## Crystals of space group P3m1: calculated bulk modulus and volume per atom

Listed below are 17 crystals of space group P3m1 with their bulk modulus and volume per atom, all calculated with PET-OMat-S in UPET.

| crystal | bulk modulus (GPa) | volume per atom (Å³) |
|---|---|---|
| NbCrW2N4 | 305.1 | 10.1 |
| TaSi4C5 | 199.6 | 11.2 |
| Co3Ni2Ru | 195.1 | 11.5 |
| MgGeN2 | 125.4 | 12.3 |
| V3Al2WC2 | 173.3 | 12.4 |
| Co2Pt2SiGe | 156.9 | 14.0 |
| Cu6TeS5 | 76.1 | 18.7 |
| AlGaAuP3 | 78.8 | 21.1 |
| Zn5HgS6 | 64.9 | 21.2 |
| MnCuSe2 | 59.4 | 22.4 |
| Mg4CdS5 | 54.1 | 23.7 |
| In3AsPN | 62.8 | 23.8 |
| Zn3TeSeS | 52.7 | 24.4 |
| GaIn2P3 | 62.2 | 24.6 |
| MgCd4Hg3Se4S4 | 47.5 | 27.9 |
| MgCd7Se8 | 45.3 | 29.5 |
| Mg2Hg4Te3S3 | 39.2 | 30.5 |

NbCrW2N4 has the highest bulk modulus in the table, at 305.1 GPa, and Mg2Hg4Te3S3 the lowest, at 39.2 GPa. In general, a higher bulk modulus goes with a smaller volume per atom in this table. In3AsPN and MnCuSe2 run against this tendency: In3AsPN has the higher bulk modulus of the two (62.8 GPa against 59.4 GPa), yet its volume per atom is larger (23.8 Å³ against 22.4 Å³). Also against the trend: GaIn2P3 has a higher bulk modulus than Mg4CdS5 (62.2 GPa vs. 54.1 GPa) but a larger volume per atom (24.6 Å³ vs. 23.7 Å³). The 6 crystals that contain sulfur have a mean bulk modulus of 55.8 GPa, the others one of 133.1 GPa.